### Young's modulus, Poisson's ratio and longitudinal speed of sound of crystals of space group Ama2

We calculate the Young's modulus, Poisson's ratio and longitudinal speed of sound of 11 crystals of space group Ama2. We use MACE-MPA-0 and run the calculations in MACE 0.3.16. The table below shows the results.

```
crystal     Young's modulus (GPa)  Poisson's ratio  longitudinal speed of sound (km/s)
Lu2ScTaO7                   218.9            0.256                                5.64
Mg2SiSnN4                   184.1            0.285                                7.61
SnPb2Se4                     25.8            0.313                                2.36
AlCuTe2                      52.4            0.318                                3.83
ZnCu2GeTe4                   47.2            0.322                                3.46
Ta2NbSb                     224.8            0.344                                5.23
CdCu2GeTe4                   30.7            0.366                                3.06
ZnAg2SnS4                    39.5            0.371                                3.89
ZnCdSn2Sb4                   28.2            0.379                                3.10
MgGeSbAs                     27.7            0.393                                3.67
GaCd2AgO4                    47.8            0.414                                4.31
```

Ta2NbSb has the highest Young's modulus in the table, at 224.8 GPa. SnPb2Se4 has the lowest, at 25.8 GPa. The Young's modulus and the longitudinal speed of sound tend to rise together. A higher Young's modulus usually goes with a higher longitudinal speed of sound. An exception is Ta2NbSb against Mg2SiSnN4. Its Young's modulus is higher (224.8 GPa against 184.1 GPa), yet its longitudinal speed of sound is lower (5.23 km/s against 7.61 km/s). CdCu2GeTe4 and MgGeSbAs give one more counterexample. Here CdCu2GeTe4 has the higher Young's modulus: 30.7 GPa versus 27.7 GPa. But the longitudinal speed of sound of CdCu2GeTe4 is 3.06 km/s, and that value is lower than the 3.67 km/s of MgGeSbAs.